**A table of crystals of space group Pmmm that contain platinum and their net spin moment per atom, lattice parameter a and degree of spin polarisation near the Fermi level**

We calculated the net spin moment per atom, lattice parameter a and degree of spin polarisation near the Fermi level for 7 crystals of space group Pmmm that contain platinum with PBEsol in the unnamed plane-wave code, and the results are listed below. The mean atomic mass is worked out from the formula, not from the calculations.

```
crystal      net moment per atom (μB)   a (Å)  degree of spin polarisation (%)  mean atomic mass (u)
MnPd2Pt2Ru3                       0.1  3.7881                               20                 120.1
CoCuPt2                           0.7  2.7067                               57                 128.2
Fe2Ni3Pt3                         1.2  3.6315                               52                 109.1
MnFeNi5Pt                         1.2  3.5575                               33                  74.9
FeCoNiPt                          1.4  3.5866                               40                  92.1
FeCo2Pt                           1.6  2.6170                               54                  92.2
MnFe3Pd2Pt2                       1.6  3.6509                               39                 103.2
```

There is a tendency here: a larger lattice parameter a usually goes along with a lower degree of spin polarisation near the Fermi level. Here is one case that does not fit: the lattice parameter a is 3.6315 Å for Fe2Ni3Pt3 and 3.5575 Å for MnFeNi5Pt, while the degree of spin polarisation near the Fermi level is 52 % for Fe2Ni3Pt3 and 33 % for MnFeNi5Pt, so Fe2Ni3Pt3 has the higher degree of spin polarisation near the Fermi level of the two.

Of all the crystals in the table, MnPd2Pt2Ru3 has the largest lattice parameter a, 3.7881 Å, and FeCo2Pt has the smallest, 2.6170 Å. The crystals that contain cobalt, 3 in all, have a mean lattice parameter a of 2.9701 Å, while the other crystals have a mean of 3.6570 Å.

Keep in mind that calculations like these don't tell us whether all of these crystals can actually be made. Some of them exist only on paper.